Here are 6 crystals of two elements together with their Drude plasma energy, density and mean nearest-neighbour distance. These values are calculated, not measured: the method is vdW-DF-C09, and the program is SIESTA 5.4.2.

```
crystal     structure  Drude plasma energy (eV)  density (g/cm³)  mean nearest-neighbour distance (Å)
MoP           WC type                      5.50              7.3                                 2.45
Cu2Rh       CdI2 type                      6.69             10.3                                 2.54
Cu2Ir       CdI2 type                      6.76             14.1                                 2.54
Li2Sn    antifluorite                      5.73              3.1                                 2.84
AgAu           P4/mmm                      8.68             14.8                                 2.87
Li2Mg          I4/mmm                      7.00              1.0                                 2.93
```

In most rows, the Drude plasma energy is higher when the mean nearest-neighbour distance is larger. This is a tendency rather than a strict rule. A departure from this is found for Li2Sn and Cu2Ir. Although the mean nearest-neighbour distance of Li2Sn is larger (2.84 Å versus 2.54 Å), its Drude plasma energy is lower (5.73 eV versus 6.76 eV). The highest Drude plasma energy in the table belongs to AgAu (8.68 eV). The lowest belongs to MoP (5.50 eV).